Table of band gaps for crystals that contain tellurium

For this exercise we computed the band gaps of 9 crystals that contain tellurium with HSE06, using VASP, and collected the results in the following table. The crystal structures used here had been relaxed beforehand with PBEsol. The mean atomic mass in the table is not a result of the calculations, since it follows directly from the chemical formula.

| crystal | mean atomic mass (u) | band gap (eV) |
|---|---|---|
| MoTeO6 (P4mm) | 39.94 | 1.6 |
| W2TeS6O3 (Cmmm) | 61.30 | 0.0 |
| Ca2TeSe (P4/mmm) | 71.68 | 2.4 |
| RbNaTe (half-Heusler) | 78.69 | 2.7 |
| CuBTe2 (I-42d) | 82.39 | 1.8 |
| Zn3BeTe4 (P3m1) | 89.44 | 2.5 |
| LiSbTe2 (R-3m) | 95.97 | 1.0 |
| ZnCdTe2 (Cm) | 108.25 | 1.8 |
| Pb3TeSe2 (P2_1/m) | 151.19 | 0.8 |

If you compare the band gap with the mean atomic mass, you will not find a consistent pattern in this table. The band gap ranges from 0.0 eV for W2TeS6O3 up to 2.7 eV for RbNaTe.